### Calculated mean nearest-neighbour distance, surface energy and ionisation energy for films that contain yttrium

We calculated mean nearest-neighbour distance, surface energy and ionisation energy for 9 films that contain yttrium. All values come from PBE calculations carried out in GPAW 26.7.0.

```
crystal	crystal structure	film	mean nearest-neighbour distance (Å)	surface energy (J/m²)	ionisation energy (eV)
Li3YBi2(10-10)	P-3m1	8.1 Å	2.874	0.8	3.561
NaYS2(11-20)	R-3m	6.0 Å	2.688	0.9	4.555
Y2Se2S(11-20)	P-6m2	6.6 Å	2.679	0.7	3.680
Y2O3(0001)	R-3c	10.1 Å	2.170	1.4	3.495
NaYF4(11-20)	R-3m	3.9 Å	2.169	0.3	8.357
YScAlN3(100)	C2/m	14.4 Å	2.069	2.1	3.286
YNbO4(001)	P2/c	5.3 Å	1.924	0.7	7.256
YAlN2(11-20)	R3m	3.4 Å	1.900	0.8	3.267
YIrC2(110)	Amm2	8.5 Å	1.820	1.2	3.645
```

Among these crystals, YScAlN3(100) has the highest surface energy, 2.1 J/m², and NaYF4(11-20) has the lowest, 0.3 J/m². In most pairs of crystals, the one with the higher ionisation energy has the lower surface energy. A departure from this pattern is seen for YIrC2(110) and YAlN2(11-20). Their ionisation energies are 3.645 eV and 3.267 eV, so YIrC2(110) has the higher ionisation energy, but the surface energies are 1.2 J/m² and 0.8 J/m², so the surface energy of YIrC2(110) is higher. With ionisation energies of 3.286 eV and 3.267 eV, YScAlN3(100) and YAlN2(11-20) are almost alike in this respect, but the surface energy is 2.1 J/m² for YScAlN3(100) and 0.8 J/m² for YAlN2(11-20).